### Density of states near the Fermi level, work function and maximum atomic spin moment of films that contain cobalt

Below are 7 films that contain cobalt with their density of states near the Fermi level, work function and maximum atomic spin moment. We computed them with LDA, using Quantum ESPRESSO. The structures were relaxed beforehand with PBE.

| crystal | crystal structure | film | DOS within 0.2 eV of the Fermi level (states/eV per atom) | work function (eV) | max. spin moment of an atom (μB) |
|---|---|---|---|---|---|
| Co2Ni3H5(001) | – | 9 Å, Co at the surface | 0.836 | 5.1 | 1.27 |
| Co3Cu2(111) | – | 10 Å, Cu at the surface | 0.863 | 5.4 | 1.66 |
| Fe2CoAu(110) | Pmmm | 4.3 Å | 1.163 | 5.2 | 2.78 |
| FeCo2(0001) | CdI2 type | 6.2 Å | 1.182 | 5.3 | 2.50 |
| CoPt(101) | P4/mmm | 10.9 Å | 1.264 | 5.6 | 1.99 |
| Co3Ru2(111) | – | 10 Å, Ru at the surface | 1.414 | 5.6 | 1.59 |
| Co2Rh(010) | Immm | 9.0 Å | 1.570 | 5.1 | 1.97 |

Of all crystals here, Fe2CoAu(110) has the largest maximum atomic spin moment (2.78 μB) and Co2Ni3H5(001) the smallest maximum atomic spin moment (1.27 μB). Knowing the density of states near the Fermi level of a crystal here does not tell much about its maximum atomic spin moment.